For 9 point defects in crystals that contain thallium, the table reports the distance to the site's neighbours, change in volume per atom, maximum atomic spin moment and gap between filled and empty levels, computed at the r2SCAN level in VASP.

```
crystal     crystal structure                      defect  mean distance to neighbours (Å)  change in volume (%)  max. spin moment of an atom (μB)  gap between filled and empty levels (eV)
AlTlS2               P6_3/mmc  Mn-doped, cell of 32 atoms                             2.47                   0.3                              3.88                                     0.000
VTl3Se4                 I-43m  Cl-doped, cell of 32 atoms                             2.26                   0.3                              1.21                                     0.000
AlTlF4                 P4/mmm                     12.5% O                             1.89                  -1.6                              0.64                                     0.000
NaCa2TlI6                Amm2  Te-doped, cell of 30 atoms                             3.27                  -0.2                              0.43                                     0.538
TlCl                     Cmcm  Se-doped, cell of 24 atoms                             3.12                  -0.2                              0.36                                     0.193
NbTl3S4                 I-43m                    8.33% Hg                             2.98                  -1.3                              0.31                                     0.328
TlBS3                  P2_1/c                    12.5% Si                             3.14                   0.5                              0.19                                     0.561
Tl3AsSe3                  R3m   I-doped, cell of 28 atoms                             3.40                   1.9                              0.18                                     0.227
Tl2SnAs2S6                P-3  Pb-doped, cell of 33 atoms                             2.66                   1.1                              0.07                                     0.000
```

A larger gap between filled and empty levels goes, for most of the crystals, with a larger distance to the site's neighbours. TlBS3 with 12.5% Si and I-doped Tl3AsSe3 run against the tendency: with a gap between filled and empty levels of 0.561 eV against 0.227 eV, TlBS3 with 12.5% Si has the larger gap between filled and empty levels, whereas its distance to the site's neighbours, 3.14 Å against 3.40 Å, is smaller.